# Crystals that contain oxygen: band gap, density and volume per atom

For 15 crystals that contain oxygen, the band gap, density and volume per atom below were computed with r2SCAN using the unnamed plane-wave code. The column of mean atomic mass is taken from the formula alone.

```
crystal	structure	band gap (eV)	mean atomic mass (u)	density (g/cm³)	volume per atom (Å³)
Zr3O	P6_3/mmc	0.0	72.4	6.73	17.88
V2O5	Cmmm	0.1	26.0	3.82	11.30
IrO	NiAs type	0.0	104.1	14.80	11.68
SiO2	Ia-3d	6.4	20.0	2.30	14.44
HfTi3O8	Pmm2	3.3	37.5	5.63	11.07
SiO2	Imma	6.2	20.0	1.79	18.55
SnO2	CdI2 type	2.8	50.2	5.97	13.97
SnO2	Pbcn	2.1	50.2	7.03	11.86
SiO2	Pmma	6.2	20.0	1.89	17.59
RuO2	rutile	0.0	44.4	7.09	10.39
SnO2	I4/m	2.6	50.2	5.53	15.07
SiO2	Ima2	6.5	20.0	1.86	17.84
Pb2O	Pn-3m	0.0	143.5	9.01	26.43
Tl3O	Cu3Au type	0.0	157.3	11.20	23.31
KSrZrSbO6	F-43m	4.2	43.6	5.42	13.35
```

The density is highest for IrO, at 14.80 g/cm³, and lowest for SiO2 (Imma), at 1.79 g/cm³. Where the density is higher, the mean atomic mass tends to be higher too.

RuO2 goes against this: its density is higher than that of Zr3O (7.09 g/cm³ against 6.73 g/cm³), yet its mean atomic mass is lower (44.4 u against 72.4 u). Zr3O is less dense than RuO2 although its atoms are heavier, because they take up more room: 17.88 Å³ per atom against 10.39 Å³.